## Crystals that contain zirconium and their formation energy and density

The table below lists the formation energy and density of 11 crystals that contain zirconium, calculated with LDA in VASP.

| crystal | formation energy (eV/atom) | density (g/cm³) |
|---|---|---|
| SrCaZrHfO6 (F-43m) | -3.6435 | 6.1 |
| ZrTaSi4 (F222) | -0.6006 | 7.1 |
| Zr12MnCoTe4 (P-62m) | -0.6173 | 7.9 |
| ZrHf2Nb3N6 (P3m1) | -1.8237 | 10.4 |
| ZrHf2Ge3O9 (P4/mmm) | -2.4536 | 6.8 |
| Sr2ZrNbS2O4 (I4/m) | -2.7997 | 5.1 |
| ZrNb2C (P6_3/mmc) | -0.2804 | 7.6 |
| BaSrZr2O6 (R3m) | -3.6740 | 5.9 |
| ZrTi4N5 (I4/mmm) | -2.1356 | 6.0 |
| Sr2ZrRuO6 (P4/mbm) | -2.9616 | 6.2 |
| ZrHfSi2 (Pmmn) | -0.5933 | 7.9 |

ZrHf2Nb3N6 has the highest density, 10.4 g/cm³, and Sr2ZrNbS2O4 the lowest, 5.1 g/cm³. There is a clear tendency in the table. Crystals whose density is higher usually have a formation energy that is higher. ZrNb2C and ZrHf2Nb3N6 break the rule: ZrHf2Nb3N6 has a higher density (10.4 g/cm³ against 7.6 g/cm³) and still a lower formation energy (-1.8237 eV/atom against -0.2804 eV/atom).